Results for crystals that contain copper: volume per atom and bulk modulus

The table below lists volume per atom and bulk modulus for 6 crystals that contain copper. All values were calculated at the PBEsol level with VASP 6.6.1.

\begin{tabular}{lrrr}
\hline
crystal & structure & volume per atom (Å³) & bulk modulus (GPa) \\
\hline
Cu2AgN & P4/mmm & 15.063 & 114.9 \\
CaCuO2 & P4/mmm & 11.529 & 134.5 \\
Cu2Si & P-62m & 11.978 & 152.9 \\
AlInCu2O4 & P2/m & 11.749 & 155.3 \\
Mg2Cu2SnSb & P-4m2 & 19.388 & 74.3 \\
AlCu & P2/m & 13.195 & 121.5 \\
\hline
\end{tabular}

Of the crystals listed, Mg2Cu2SnSb has the largest volume per atom, at 19.388 Å³, and CaCuO2 the smallest, at 11.529 Å³. There is a tendency for the bulk modulus to be lower in crystals whose volume per atom is larger, with some exceptions. Cu2Si and CaCuO2 do not follow this tendency. Cu2Si has the larger volume per atom (11.978 Å³ against 11.529 Å³), but its bulk modulus (152.9 GPa) is higher than that of CaCuO2 (134.5 GPa).